Distance to the site's neighbours and change in volume per atom of point defects in crystals that contain copper

For 6 point defects in crystals that contain copper, distance to the site's neighbours and change in volume per atom were calculated with LDA using VASP. The results are tabulated below.

| crystal | crystal structure | defect | mean distance to neighbours (Å) | change in volume (%) |
|---|---|---|---|---|
| YCu4Pt | F-43m | Zn-doped, cell of 24 atoms | 2.452 | 0.54 |
| Cu7Pd | Pmmm | 14.3% Cd | 2.687 | 8.03 |
| Mg2Cu3Ag | R-3m | 8.33% Au | 2.600 | 2.04 |
| ZnCuO2 | P-4m2 | 12.5% Ga, +1% biaxial strain in the (001) plane | 1.860 | 0.40 |
| Cu3Pd2 | P4/mmm | 16.7% Au | 2.759 | 4.57 |
| In2Cu2Se3S | C2 | 8.33% Cl | 2.600 | 0.75 |

The largest change in volume per atom is found for Cu7Pd with 14.3% Cd and the smallest change in volume per atom for ZnCuO2 with 12.5% Ga, at 8.03 % and 0.40 %. Crystals with a larger distance to the site's neighbours mostly have a larger change in volume per atom. An exception: the distance to the site's neighbours of Cu3Pd2 with 16.7% Au is larger than that of Cu7Pd with 14.3% Cd (2.759 Å against 2.687 Å), whereas its change in volume per atom is smaller (4.57 % against 8.03 %).